Below are density, elastic constant C12, maximum zone-centre phonon frequency without LO shift and volume per atom for 7 crystals that contain calcium. The values come from PET-OMAD-S calculations run in UPET 0.3.1.

```json
[
  {"crystal": "CaCo2Ge2", "structure": "I4/mmm", "density (g/cm³)": 6.457, "C12 (GPa)": 71, "max. phonon at Γ, no LO shift (cm⁻¹)": 305.4, "volume per atom (Å³)": 15.596},
  {"crystal": "CaSn2BiAs", "structure": "P3m1", "density (g/cm³)": 6.271, "C12 (GPa)": 62, "max. phonon at Γ, no LO shift (cm⁻¹)": 151.9, "volume per atom (Å³)": 29.732},
  {"crystal": "Sr2CaSe3", "structure": "P-3m1", "density (g/cm³)": 4.436, "C12 (GPa)": 24, "max. phonon at Γ, no LO shift (cm⁻¹)": 226.8, "volume per atom (Å³)": 28.213},
  {"crystal": "Ca2MgTe3", "structure": "P-3m1", "density (g/cm³)": 4.620, "C12 (GPa)": 24, "max. phonon at Γ, no LO shift (cm⁻¹)": 250.2, "volume per atom (Å³)": 29.187},
  {"crystal": "CaGeBH", "structure": "P3m1", "density (g/cm³)": 4.016, "C12 (GPa)": 20, "max. phonon at Γ, no LO shift (cm⁻¹)": 2021.7, "volume per atom (Å³)": 12.874},
  {"crystal": "CaGa2Se4", "structure": "I-4", "density (g/cm³)": 4.620, "C12 (GPa)": 19, "max. phonon at Γ, no LO shift (cm⁻¹)": 259.2, "volume per atom (Å³)": 25.438},
  {"crystal": "SrCa3S", "structure": "Pm-3m", "density (g/cm³)": 2.222, "C12 (GPa)": 17, "max. phonon at Γ, no LO shift (cm⁻¹)": 225.7, "volume per atom (Å³)": 35.852}
]
```

Mostly, the density is higher in crystals whose elastic constant C12 is higher. Against the trend, Sr2CaSe3 has a higher elastic constant C12 than CaGa2Se4, 24 GPa against 19 GPa, and a density that is lower, 4.436 g/cm³ against 4.620 g/cm³.